# Band gap and ionisation energy for films with (0001) faces

Each row holds one of 11 films with (0001) faces. The columns give the band gap and ionisation energy, calculated with PBEsol in VASP.

```
crystal         crystal structure                    film  band gap (eV)  ionisation energy (eV)
MgSnO3(0001)                  R-3                   9.4 Å          3.036                   6.151
Sc2O3(0001)                 P-3m1                  16.6 Å          3.667                   6.933
Ba3GaN3(0001)              P6_3/m                  14.2 Å          0.523                   2.885
Y2O3(0001)                  P-3m1                   5.9 Å          3.901                   6.413
SiGe(0001)               P6_3/mmc        19.3 Å, H-capped          0.734                   4.431
In2O3(0001)                  R-3c                   7.3 Å          1.603                   6.771
Si(0001)                 P6_3/mmc         6.3 Å, H-capped          1.088                   4.714
C(0001)                  P6_3/mmc         6.2 Å, H-capped          2.623                   3.520
CaMg2Sb2(0001)                  –  8 Å, Mg at the surface          1.431                   4.017
Sn(0001)                 P6_3/mmc         3.8 Å, H-capped          0.648                   4.911
CaMg2Bi2(0001)              P-3m1                  15.2 Å          0.596                   3.800
```

A larger band gap tends to go with a higher ionisation energy. The rule does not hold for every pair. C(0001) and Sn(0001) go against this tendency. C(0001) has the larger band gap of the two (2.623 eV against 0.648 eV). Yet its ionisation energy is lower (3.520 eV against 4.911 eV).